## Crystals of space group Cmm2: density and volume per atom

This table holds density and volume per atom for 12 crystals of space group Cmm2. The values come from PBE calculations in VASP 6.6.1. The column for mean atomic mass is derived from the formula alone.

\begin{tabular}{lrrr}
\hline
crystal & density (g/cm³) & mean atomic mass (u) & volume per atom (Å³) \\
\hline
Be2B3 & 2.0 & 10 & 8.50 \\
ZrH6 & 1.7 & 14 & 13.39 \\
ZrH5 & 3.3 & 16 & 8.15 \\
AlN & 3.2 & 20 & 10.67 \\
RbH3 & 2.5 & 22 & 14.68 \\
TiRuC4N4 & 3.1 & 25 & 13.71 \\
TiCl2F & 3.2 & 34 & 17.78 \\
Si6Ge & 3.1 & 34 & 18.30 \\
Mg3Sn2N2 & 3.1 & 48 & 25.83 \\
Ga2SeS3 & 2.9 & 52 & 29.64 \\
P3Te & 3.9 & 55 & 23.62 \\
GeAs4 & 3.7 & 74 & 33.46 \\
\hline
\end{tabular}

The volume per atom ranges from 8.15 Å³ for ZrH5 to 33.46 Å³ for GeAs4. Mean atomic mass and volume per atom mostly rise together here.

ZrH5 runs against this: its mean atomic mass is higher than that of Be2B3 (16 u against 10 u), but its volume per atom is smaller (8.15 Å³ against 8.50 Å³). The 3 crystals that contain hydrogen have a mean volume per atom of 12.07 Å³, the others one of 20.17 Å³.